For 7 crystals of space group R-3c we calculated minimum direct gap and effective electron mass with LDA, using SIESTA, and collected the results in the table. Before these calculations, the structures were relaxed with PBEsol. The mean atomic mass is not a result of the calculations. It follows directly from the formula.

\begin{tabular}{lrrr}
\hline
crystal & minimum direct gap (eV) & mean atomic mass (u) & electron mass (mₑ) \\
\hline
Cs6I4O & 2.1 & 120.10 & 0.30 \\
Cs6Br4O & 1.9 & 103.01 & 0.32 \\
Ca4PdS6 & 0.6 & 41.74 & 0.33 \\
Cs6Cl4O & 2.1 & 86.84 & 0.36 \\
TaAgO3 & 1.8 & 67.36 & 0.44 \\
GaBO3 & 4.1 & 25.71 & 0.61 \\
Ca4PdO6 & 1.8 & 32.98 & 1.69 \\
\hline
\end{tabular}

There is a tendency for the mean atomic mass to be lower in crystals whose effective electron mass is larger. The tendency does not hold for Cs6Cl4O and Ca4PdS6. The effective electron mass of Cs6Cl4O is larger, at 0.36 mₑ against 0.33 mₑ, but its mean atomic mass is higher: 86.84 u against 41.74 u. Ca4PdO6 tops the table in effective electron mass with 1.69 mₑ, while Cs6I4O comes last with 0.30 mₑ.